## Computed data for crystals that contain cadmium: volume per atom and density

The table lists the calculated volume per atom and density of 13 crystals that contain cadmium, obtained with PBE in the unnamed plane-wave code. The mean atomic mass is not computed but derived from the chemical formula.

| crystal | mean atomic mass (u) | volume per atom (Å³) | density (g/cm³) |
|---|---|---|---|
| Cd6Te (P-31m) | 114.6 | 27.23 | 6.987 |
| Cd3TeSe2 (I-4m2) | 103.8 | 31.81 | 5.418 |
| BaCd3Se4 (P6/mmm) | 98.8 | 29.61 | 5.541 |
| Mg5CdTe6 (P-4m2) | 83.3 | 34.77 | 3.978 |
| Nb3CdB (Pmmm) | 80.4 | 18.02 | 7.408 |
| Zn2CdSe3 (P3m1) | 80.0 | 25.55 | 5.200 |
| CdSb2O2 (P6/mmm) | 77.6 | 22.15 | 5.817 |
| CdCo3B (Pm-3m) | 60.0 | 11.75 | 8.479 |
| GaInCd2O4 (P4/mmm) | 59.2 | 14.00 | 7.020 |
| Be2Cd2S (Pmmm) | 55.0 | 21.88 | 4.172 |
| CdAgF4 (P4/mmm) | 49.4 | 19.06 | 4.302 |
| BeCdS3 (R-3c) | 43.5 | 17.02 | 4.246 |
| Mg3Cd2O5 (I4/mmm) | 37.8 | 11.46 | 5.475 |

Among these crystals, Mg5CdTe6 has the largest volume per atom, at 34.77 Å³, and Mg3Cd2O5 the smallest volume per atom, at 11.46 Å³. The crystals with a higher mean atomic mass mostly also have a larger volume per atom. Against this tendency, Cd6Te has a higher mean atomic mass than Mg5CdTe6 (114.6 u and 83.3 u) and still a smaller volume per atom (27.23 Å³ and 34.77 Å³).

With PBE, volumes usually come out slightly too large and densities slightly too low.